Crystals of space group P6_3/mmc: c/a ratios

The following 6 crystals of space group P6_3/mmc are listed with their c/a ratios, as calculated in the unnamed code with PBEsol. Unlike the other values, the mean atomic mass is not computed. It is derived from the formula.

```
crystal   c/a  mean atomic mass (u)
KCrO2    3.84                 30.77
Sc2In    1.24                 68.24
WS2      3.78                 82.65
Zr2TlC   4.46                 99.71
MoTe2    3.88                117.05
Hf2InC   4.47                120.95
```

C/a ratio: maximum 4.47 (Hf2InC), minimum 1.24 (Sc2In). As a tendency, c/a ratio is larger in crystals whose mean atomic mass is higher. One exception: Sc2In, with mean atomic mass 68.24 u, has a c/a ratio of 1.24, while KCrO2, with mean atomic mass 30.77 u, has 3.84. So Sc2In has the higher mean atomic mass but its c/a ratio is smaller.